### Band gaps of crystals that contain oxygen

Calculations with LAK in VASP 6.6.1 give the band gaps shown here. The set holds 10 crystals that contain oxygen. Before these calculations, the crystal structures had been relaxed with another method, PBEsol. The mean atomic mass is not a calculated result. It follows from the formula.

```
crystal        structure  band gap (eV)  mean atomic mass (u)
Ba2Ca2Cu3HgO8     P4/mmm            0.0                  54.6
BaRu2PbO6         P4/nbm            0.0                  64.3
TaMoO4            P2_1/c            0.0                  56.8
LiAuIr2O6             R3            0.0                  68.4
Ti2O3               R-3c            0.0                  28.7
CrO2            fluorite            0.4                  28.0
TiWO5               I4mm            1.2                  44.5
KCuO              I4/mmm            1.7                  39.5
TaPb2BiO6           Amm2            1.8                  90.0
SnO2              P3_221            2.4                  50.2
```

Compare mean atomic mass with band gap. No clear pattern emerges in this table.